### The volume per atom, formation energy and elastic constant C13 of crystals that contain lead

The table below lists the volume per atom, formation energy and elastic constant C13 of 11 crystals that contain lead, as calculated with PBE in the unnamed plane-wave code.

```
crystal     structure  volume per atom (Å³)  formation energy (eV/atom)  C13 (GPa)
Ba2HfPbO6      P4/mmm                  15.6                       -2.48       67.1
Ba2ZrPbO6      P4/mmm                  15.7                       -2.47       67.4
Ba2TiPbO6        P4mm                  14.9                       -2.38       62.2
HfTiPb2O6      P4/mmm                  13.5                       -2.36      100.8
Ba2TiPbO6      P4/mmm                  14.7                       -2.34       68.1
ZrTi2Pb3O9      P-3m1                  13.4                       -2.33       60.5
Pb2BrClF2        P4mm                  22.4                       -1.76       26.9
GaPb2SbO6      P4/mmm                  13.0                       -1.30       92.7
Zn2PbSe2S       P-3m1                  21.5                       -0.43       44.4
Mg2PbP2         P-4m2                  22.3                       -0.27       33.9
GePb2           I-4m2                  36.9                        0.27       27.3
```

Of all the crystals listed, HfTiPb2O6 has the highest elastic constant C13 (100.8 GPa) and Pb2BrClF2 the lowest (26.9 GPa). By and large, the volume per atom falls as the elastic constant C13 rises in this table, so that a higher elastic constant C13 usually means a smaller volume per atom. Not every pair fits, however. For Ba2ZrPbO6 and ZrTi2Pb3O9 the elastic constant C13 is 67.4 GPa and 60.5 GPa, and the volume per atom is 15.7 Å³ and 13.4 Å³, so the higher elastic constant C13 here goes with the larger volume per atom. Along Ba2TiPbO6 (P4/mmm) 68.1 GPa, Ba2ZrPbO6 67.4 GPa, Ba2HfPbO6 67.1 GPa, where one element moves down its group while the rest stay the same, the elastic constant C13 decreases step by step.

As a rule, PBE overestimates volumes a little, so the resulting densities are a little too low.